**Calculated change in volume per atom, distance to the site's neighbours, maximum atomic spin moment and maximum gap near the Fermi level of manganese-doped crystals**

The table below gives the change in volume per atom, distance to the site's neighbours, maximum atomic spin moment and maximum gap near the Fermi level of 16 manganese-doped crystals, calculated with HSE06 in the unnamed plane-wave code.

\begin{tabular}{lrrrrrr}
\hline
crystal & crystal structure & defect & change in volume (\%) & mean distance to neighbours (Å) & max. spin moment of an atom (μB) & max. gap near the Fermi level (eV) \\
\hline
GeO2 & P3\_121 & Mn-doped, cell of 27 atoms & 0.8 & 1.753 & 2.506 & 2.98 \\
Ge3N4 & P6\_3/m & Mn-doped, cell of 42 atoms & 0.1 & 1.847 & 2.643 & 1.54 \\
Si3N4 & P31c & Mn-doped, cell of 56 atoms & 0.7 & 1.848 & 2.632 & 1.98 \\
AlN & wurtzite & Mn-doped, cell of 72 atoms & 0.4 & 1.962 & 3.397 & 2.23 \\
InGaZnO4 & R3m & Mn-doped, cell of 28 atoms & 0.9 & 2.055 & 4.280 & 1.68 \\
Sc4C3 & I-43d & Mn-doped, cell of 28 atoms & -1.0 & 2.076 & 3.678 & 0.64 \\
MgSiN2 & Pna2\_1 & Mn-doped, cell of 32 atoms & 0.4 & 2.119 & 4.225 & 4.60 \\
Mg2PN3 & Cmc2\_1 & Mn-doped, cell of 48 atoms & 0.3 & 2.129 & 4.224 & 4.36 \\
CaF2 & fluorite & Mn-doped, cell of 24 atoms & -1.9 & 2.299 & 4.619 & 6.98 \\
Cu2ZnSnS4 & I-4 & Mn-doped, cell of 32 atoms & 0.8 & 2.422 & 4.433 & 1.39 \\
CdSiP2 & I-42d & Mn-doped, cell of 40 atoms & -0.5 & 2.497 & 4.435 & 1.90 \\
ZnSe & wurtzite & Mn-doped, cell of 36 atoms & 0.7 & 2.542 & 4.529 & 2.29 \\
MgSe & zinc blende & Mn-doped, cell of 54 atoms & 0.0 & 2.570 & 4.563 & 3.37 \\
CdSe & wurtzite & Mn-doped, cell of 36 atoms & -0.6 & 2.578 & 4.567 & 1.52 \\
BaSi2 & Pnma & Mn-doped, cell of 24 atoms & 0.1 & 2.604 & 4.370 & 0.56 \\
ZnTe & zinc blende & Mn-doped, cell of 32 atoms & 0.7 & 2.740 & 4.612 & 2.10 \\
\hline
\end{tabular}

There is a general tendency for a larger maximum atomic spin moment to be accompanied by a larger distance to the site's neighbours. The tendency does not hold for Mn-doped CaF2 and Mn-doped BaSi2. Here the crystal with the larger maximum atomic spin moment, Mn-doped CaF2 (4.619 μB against 4.370 μB), has the smaller distance to the site's neighbours (2.299 Å against 2.604 Å). Averaged over the 5 crystals that contain nitrogen, the distance to the site's neighbours is 1.981 Å. For the others the mean is 2.376 Å. The largest distance to the site's neighbours in the table belongs to Mn-doped ZnTe, at 2.740 Å, and the smallest to Mn-doped GeO2, at 1.753 Å.